Calculated minimum direct gap, electron affinity and ionisation energy of films with (100) faces

For 8 films with (100) faces, the minimum direct gap, electron affinity and ionisation energy given here were calculated with PBE0, using the unnamed code. All structures used here had first been relaxed with r2SCAN.

| crystal | crystal structure | film | minimum direct gap (eV) | electron affinity (eV) | ionisation energy (eV) |
|---|---|---|---|---|---|
| FeAs2(100) | Pnnm | 7.9 Å | 0.42 | 4.633 | 5.05 |
| Sr2GaSbO6(100) | I4/m | 11.0 Å | 3.33 | 4.090 | 7.41 |
| MgCdHg3S5(100) | Imm2 | 8.3 Å | 2.70 | 4.024 | 6.72 |
| In3AsP2(100) | Imm2 | 6.3 Å | 2.31 | 3.954 | 5.85 |
| ZrSO(100) | P4/nmm | 10.7 Å | 3.11 | 3.784 | 6.89 |
| SrBiClO2(100) | Cmcm | 11.4 Å | 3.58 | 3.627 | 7.21 |
| Ga2In3As5(100) | Imm2 | 4.2 Å | 2.84 | 3.103 | 5.95 |
| GaAlN2(100) | P-4m2 | 14.1 Å | 4.25 | 2.641 | 6.77 |

In general, the ionisation energy tends to be higher where the minimum direct gap is larger, though not in every case. GaAlN2(100) goes against this trend. Its minimum direct gap is larger than that of Sr2GaSbO6(100), 4.25 eV against 3.33 eV. Yet its ionisation energy is lower, 6.77 eV against 7.41 eV. The 3 crystals that contain arsenic have a mean minimum direct gap of 1.86 eV, and the others one of 3.39 eV.